**On the density, formation energy, volume per atom and maximum zone-centre phonon frequency without LO shift of crystals of space group P-6 that contain nitrogen**

Here we turn to 7 crystals of space group P-6 that contain nitrogen. Their density, formation energy, volume per atom and maximum zone-centre phonon frequency without LO shift, as listed in the table, come from calculations with MACE-MPA-0 performed in MACE.

```
crystal     density (g/cm³)  formation energy (eV/atom)  volume per atom (Å³)  max. phonon at Γ, no LO shift (cm⁻¹)
TaRuN2                11.87                      -0.416                  10.8                                   468
Ti3CrW2N6              8.79                      -0.813                  10.2                                   541
TaNbCN                10.53                      -0.565                  11.8                                   552
Ta2RuN3               12.76                      -0.465                  11.0                                   553
TaCrWN3               12.46                      -0.407                  10.2                                   585
Hf2Ti3CrN6             7.92                      -1.216                  11.1                                   600
Zr3Si3N8               4.12                      -1.103                  13.5                                   767
```

- The formation energy ranges from -1.216 eV/atom for Hf2Ti3CrN6 to -0.407 eV/atom for TaCrWN3.
- Where the formation energy is higher, the density is usually higher too.
- The tendency is not without exceptions. Thus TaRuN2 has a higher formation energy than Ta2RuN3 (-0.416 eV/atom against -0.465 eV/atom), yet its density is lower: 11.87 g/cm³ compared with 12.76 g/cm³.